Volume per atom and density of states near the Fermi level computed for a set of crystals of three elements

We ran PBE calculations in GPAW on 11 crystals of three elements and collected their volume per atom and density of states near the Fermi level in the table below. Keep in mind that the mean atomic mass is fixed by the formula and is not an output of the calculations.

```
crystal            mean atomic mass (u)  volume per atom (Å³)  DOS within 0.2 eV of the Fermi level (states/eV per atom)
Ta2Co3Ru3 (Pmmm)                  105.2                  13.5                                                        1.1
RuMoN2 (Pnnm)                      56.3                   9.9                                                        0.8
CrMoN2 (Pmm2)                      44.0                   9.2                                                        0.7
GaPb6Bi (R-3m)                    190.2                  30.5                                                        0.6
LuCo3B2 (P6/mmm)                   62.2                  10.7                                                        0.6
MnZn2Cu (P4/mmm)                   62.3                  13.2                                                        0.5
AlInCu (Fmmm)                      68.4                  17.7                                                        0.4
Al3NiRu (I4mm)                     48.1                  13.4                                                        0.3
AlCu2Ag (Heusler)                  65.5                  14.2                                                        0.3
GeSn2C (R3m)                       80.5                  22.7                                                        0.2
Hf2TiC3 (P-3m1)                    73.5                  11.9                                                        0.1
```

The mean atomic mass and the volume per atom mostly rise together here, with a few crystals out of step. Take Ta2Co3Ru3 (mean atomic mass 105.2 u, volume per atom 13.5 Å³) and AlInCu (mean atomic mass 68.4 u, volume per atom 17.7 Å³). The first has the higher mean atomic mass, but its volume per atom is smaller, which goes against the trend. LuCo3B2 and Al3NiRu likewise do not follow the tendency. Although LuCo3B2 has the higher mean atomic mass of the two (62.2 u versus 48.1 u), LuCo3B2 has a smaller volume per atom, with 10.7 Å³ versus 13.4 Å³ for Al3NiRu.